# Point defects in crystals that contain germanium: distance to the site's neighbours and change in volume per atom

Listed here are 10 point defects in crystals that contain germanium with their distance to the site's neighbours and change in volume per atom, calculated with PET-OMAD-S in UPET.

| crystal | crystal structure | defect | mean distance to neighbours (Å) | change in volume (%) |
|---|---|---|---|---|
| Ge2SiN4 | Pm | 25% Sb | 1.99 | 3.28 |
| Si5Ge3 | P-43m | N-doped, cell of 32 atoms | 2.06 | -3.39 |
| Si2GeN4 | Pm | 12.5% S | 2.18 | 7.94 |
| Si5Ge4C | I-4m2 | 10% Ga | 2.39 | 0.54 |
| SiGe2Sn3 | Imm2 | 10% As | 2.63 | 0.47 |
| WGe2 | I4/mmm | 20% Ta | 2.73 | 1.26 |
| Ti2SiGe | P2/m | Ga-doped, +1.5% biaxial strain in the (001) plane, cell of 24 atoms | 2.79 | -0.18 |
| Hf2Ge | I4/mcm | Sb-doped, cell of 24 atoms | 2.85 | 1.81 |
| Ti4AlGeC2 | P-6m2 | Si-doped, cell of 32 atoms | 2.87 | -0.42 |
| NaGe3P3 | Pmc2_1 | Sr-doped, cell of 28 atoms | 3.09 | 1.12 |

Across the table, the distance to the site's neighbours does not predict the change in volume per atom in any clear way. The largest distance to the site's neighbours in the table is that of Sr-doped NaGe3P3, 3.09 Å. The smallest is that of Ge2SiN4 with 25% Sb, 1.99 Å.